Crystals of space group Amm2: minimum optical phonon frequency and band gap

Listed below are 6 crystals of space group Amm2 together with their minimum optical phonon frequency and band gap, as calculated in VASP at the PBE level.

```
crystal,min. optical phonon at Γ (cm⁻¹),band gap (eV)
TiGe2SnO6,-194.94,1.38
BaCaZr2O6,-89.30,3.35
Na4SeS,-75.60,1.36
NaTaO3,26.07,2.34
Cu4SeS,52.34,0.00
Ta2NbCN2,163.18,0.00
```

Of the crystals in the table, 3 contain oxygen. Their band gap averages 2.36 eV, against 0.45 eV for the others. The band gap and the minimum optical phonon frequency tend to move in opposite directions: a larger band gap mostly goes with a lower minimum optical phonon frequency. One case running against this is BaCaZr2O6, whose band gap (3.35 eV) exceeds that of TiGe2SnO6 (1.38 eV) while its minimum optical phonon frequency (−89.30 cm⁻¹) is higher than that of TiGe2SnO6 (−194.94 cm⁻¹). In the table, a negative frequency stands for an imaginary one. An imaginary frequency means that the structure is not stable in this form.